# Distance to the site's neighbours and change in volume per atom of potassium-doped crystals that contain oxygen

The data set covers 7 potassium-doped crystals that contain oxygen. For each of them the table gives the distance to the site's neighbours and change in volume per atom, calculated with SevenNet-l3i5 in SevenNet.

```
crystal	crystal structure	defect	mean distance to neighbours (Å)	change in volume (%)
TiO2	I4_1/amd	K-doped, cell of 30 atoms	2.61	10.59
LaAlO3	R-3c	K-doped, cell of 40 atoms	2.78	0.13
BaTiO3	R3m	K-doped, −1% biaxial strain in the (0001) plane, cell of 35 atoms	2.89	-0.26
Sr2HfTiO6	I4/m	K-doped, cell of 30 atoms	2.91	0.80
Ba2TiNbO6	P4/mmm	K-doped, cell of 30 atoms	2.92	0.04
CaSnO3	cubic perovskite	K-doped, cell of 40 atoms	3.02	0.54
BaAlBO3F2	P-62c	K-doped, cell of 48 atoms	3.02	1.02
```

The distance to the site's neighbours and the change in volume per atom appear unrelated in this set of crystals. In this table K-doped TiO2 reaches the largest change in volume per atom, 10.59 %, while K-doped BaTiO3 has the smallest change in volume per atom, -0.26 %.